# Calculated defect formation energy, maximum shift of a host atom and outward shift of the neighbours, boron vacancies

This table holds defect formation energy, maximum shift of a host atom and outward shift of the neighbours of 9 boron vacancies. None of it is measured. I calculated everything with SevenNet-l3i5 in SevenNet 0.13.0.

```
crystal	crystal structure	defect	defect formation energy (eV)	max. shift of a host atom (Å)	mean outward shift of neighbours (Å)
NaMgBO3	C2/c	B vacancy, cell of 35 atoms	10.085	0.69	0.03
BPO4	I-4	B vacancy, cell of 29 atoms	11.139	0.32	0.06
MgTiB2O6	R-3	B vacancy, cell of 39 atoms	9.864	0.21	0.20
B6P	R-3m	B vacancy (next to 6 B), cell of 27 atoms	2.570	0.16	0.03
B2SbAs	R3m	B vacancy (next to 1 As and 3 Sb), cell of 31 atoms	0.426	0.09	-0.08
CsRbB2C14	Imm2	B vacancy, cell of 35 atoms	6.139	0.07	0.01
AlB5Sb6	P3m1	B vacancy (site 5 of 5), cell of 47 atoms	0.583	0.05	-0.04
CeB6	Pm-3m	B vacancy, cell of 27 atoms	1.660	0.04	-0.01
BP	wurtzite	B vacancy, cell of 35 atoms	1.649	0.04	0.02
```

Crystals with a higher defect formation energy mostly have a larger outward shift of the neighbours too. One exception: the B vacancy in NaMgBO3 has a higher defect formation energy than the B vacancy in MgTiB2O6, 10.085 eV against 9.864 eV, but its outward shift of the neighbours is smaller, 0.03 Å against 0.20 Å. The B vacancy in MgTiB2O6 has the largest outward shift of the neighbours in the table, 0.20 Å. The B vacancy in B2SbAs has the smallest, -0.08 Å. Crystals that contain oxygen (3 of them) show a mean outward shift of the neighbours of 0.10 Å. The others show -0.01 Å.

Defect energies are for neutral defects, with atoms exchanged with the pure elements.